# Elastic constant C44 and maximum zone-centre phonon frequency without LO shift for a set of crystals that contain indium

The table below lists the elastic constant C44 and maximum zone-centre phonon frequency without LO shift of 14 crystals that contain indium, calculated with SevenNet-l3i5 in SevenNet. Unlike the other columns, the mean atomic mass is taken from the formula rather than calculated.

| crystal | structure | C44 (GPa) | mean atomic mass (u) | max. phonon at Γ, no LO shift (cm⁻¹) |
|---|---|---|---|---|
| Sc2AlInO6 | P-6m2 | 79 | 32.8 | 744.94 |
| Mg3AlInO6 | R3m | 51 | 28.2 | 691.33 |
| YScInN3 | P3m1 | 78 | 48.5 | 590.82 |
| InCu3O2 | R-3m | 10 | 56.2 | 589.26 |
| InAg2BS4 | I-4 | 20 | 58.7 | 555.54 |
| Al2In4As3N3 | P3m1 | 22 | 65.0 | 508.08 |
| LiInO | P4/mmm | 37 | 45.9 | 394.72 |
| Sc3InN | Pm-3m | 49 | 52.7 | 341.47 |
| In4AsP3 | P3m1 | 27 | 78.4 | 329.41 |
| In3AsP2 | P3m1 | 27 | 80.2 | 326.75 |
| Al2GaInSb4 | R3m | 14 | 90.7 | 266.64 |
| In2SbAs | P3m1 | 14 | 106.6 | 196.97 |
| In5BiSb4 | R3m | 10 | 127.0 | 152.18 |
| Na2InPb | F-43m | 2 | 92.0 | 132.03 |

Crystals with a higher mean atomic mass mostly have a lower elastic constant C44, though not in every case. One exception: In3AsP2 has the higher mean atomic mass (80.2 u against 56.2 u for InCu3O2), yet its elastic constant C44 (27 GPa) is higher than that of InCu3O2 (10 GPa).